## Formation energy, elastic constant C13, transverse speed of sound and elastic constant C11 of crystals of space group P3m1

This table holds the formation energy, elastic constant C13, transverse speed of sound and elastic constant C11 that I calculated for 7 crystals of space group P3m1. The calculations were done with PET-OMAD-S in UPET.

```
crystal    formation energy (eV/atom)  C13 (GPa)  transverse speed of sound (km/s)  C11 (GPa)
NbSiGeC                        0.1431      46.52                               3.1     203.99
Zr2NbCN2                      −1.4868     176.73                               4.4     424.34
Bi8Se3S                       −0.1968      38.05                               1.2      65.88
HfTi2SiC4                     −0.1206     134.98                               2.7     240.34
GaInAsP3                      −0.0352      35.54                               2.3     102.53
NbVSi                          0.0343     138.47                               2.3     197.01
ZrHfNbN3                      −1.6998     202.56                               3.8     427.76
```

As a rule, the elastic constant C11 is higher where the transverse speed of sound is higher, though not in every case. This does not hold for NbSiGeC and HfTi2SiC4. Although NbSiGeC has the higher transverse speed of sound (3.1 km/s against 2.7 km/s), its elastic constant C11 of 203.99 GPa is lower than that of HfTi2SiC4, 240.34 GPa. The largest value of transverse speed of sound in this set, 4.4 km/s, is that of Zr2NbCN2. The smallest, 1.2 km/s, is that of Bi8Se3S.